We ran SevenNet-l3i5 calculations in SevenNet 0.13.0 for 12 crystals that contain palladium. The table shows the resulting density, formation energy and volume per atom. The mean atomic mass is not a calculated result. It follows from the formula. Not every crystal here is known to be makeable. Calculations like these cannot settle that. Some exist only on paper.

```
crystal,mean atomic mass (u),density (g/cm³),formation energy (eV/atom),volume per atom (Å³)
NiAu2PdSn4 (P-3m1),129.24,10.1,-0.30,21.2
PdRu2Si3 (P4mm),65.47,7.9,-0.44,13.8
Fe3CoNiPd (Cm),65.26,8.8,-0.07,12.3
CsRb3Pd2Bi2As2 (Amm2),117.00,5.2,-0.46,37.7
Fe3Pd2 (P4/mmm),76.08,9.4,-0.11,13.5
PdTeSe (C2/m),104.33,7.6,-0.32,22.9
Co2Ni2Pd (R-3m),68.33,9.6,0.10,11.8
CoPdGe (P-62m),79.33,9.6,-0.33,13.8
NdPdBi (half-Heusler),153.21,9.4,-0.95,27.0
CoPd (Cmmm),82.68,10.3,0.05,13.4
Co2Pd2Si3Ge (Pm),60.95,7.4,-0.48,13.8
Au3Pd5 (I4/mmm),140.38,14.2,-0.07,16.4
```

The volume per atom and the formation energy tend to move in opposite directions. PdTeSe and Co2Pd2Si3Ge go against this tendency. PdTeSe has the larger volume per atom (22.9 Å³ against 13.8 Å³), but its formation energy is higher (-0.32 eV/atom against -0.48 eV/atom). Co2Ni2Pd has the highest formation energy here (0.10 eV/atom). NdPdBi has the lowest (-0.95 eV/atom).